Here we look at 6 crystals of space group C2/c. For each one the table gives density, volume per atom and band gap, calculated with WC using SIESTA.

```
crystal,density (g/cm³),volume per atom (Å³),band gap (eV)
LiNbO3,4.1,12.077,3.530
Li2PbO2,5.7,14.627,2.258
TiSiGe,5.5,14.838,0.000
MgZn2,5.5,15.729,0.000
HfSiGe,9.3,16.665,0.000
ZrSiGe,6.2,17.129,0.000
```

Sorting the rows by volume per atom reveals a pattern. Crystals whose volume per atom is larger tend to have a density that is higher, though not in every case. MgZn2 and Li2PbO2 go against this tendency. MgZn2 has the larger volume per atom of the two (15.729 Å³ and 14.627 Å³), but its density of 5.5 g/cm³ is lower than that of Li2PbO2, which is 5.7 g/cm³. To find the density, we divide the mean atomic mass by the volume per atom. If the mass is in u and the volume in Å³, a factor of 1.6605 converts the result to g/cm³. Of the crystals in the table, 3 contain germanium. These have a mean density of 7.0 g/cm³. The other crystals have a mean of 5.1 g/cm³. The density rises steadily along TiSiGe 5.5 g/cm³, ZrSiGe 6.2 g/cm³, HfSiGe 9.3 g/cm³. Each step replaces one element by the next one down its group. As a rule, a band gap from WC is smaller than the measured band gap.